**Computed band gap and volume per atom, crystals of space group R-3m that contain antimony**

Included here are 7 crystals of space group R-3m that contain antimony, each with its band gap and volume per atom. The calculations were carried out in Quantum ESPRESSO 7.5 at the PBEsol level.

| crystal | band gap (eV) | volume per atom (Å³) |
|---|---|---|
| LaSb5O12 | 3.2 | 14.2 |
| Ca4GaSb | 0.0 | 32.5 |
| NaSbSe2 | 0.6 | 25.4 |
| GaAlSb2 | 0.0 | 23.1 |
| YSb5O12 | 3.1 | 13.6 |
| Sb4C3 | 0.0 | 18.3 |
| ScSb5O12 | 3.0 | 13.2 |

The series ScSb5O12 3.0 eV, YSb5O12 3.1 eV, LaSb5O12 3.2 eV replaces one element by the next member of its group each time, and the band gap increases throughout. On the whole, volume per atom and band gap move in opposite directions: where the volume per atom is larger, the band gap tends to be smaller.

One counter-example is LaSb5O12, whose volume per atom of 14.2 Å³ is larger than the 13.2 Å³ of ScSb5O12. Even so, its band gap is larger, at 3.2 eV compared with 3.0 eV. Splitting the table, the 3 crystals that contain oxygen average 3.1 eV in band gap, and the remainder 0.1 eV.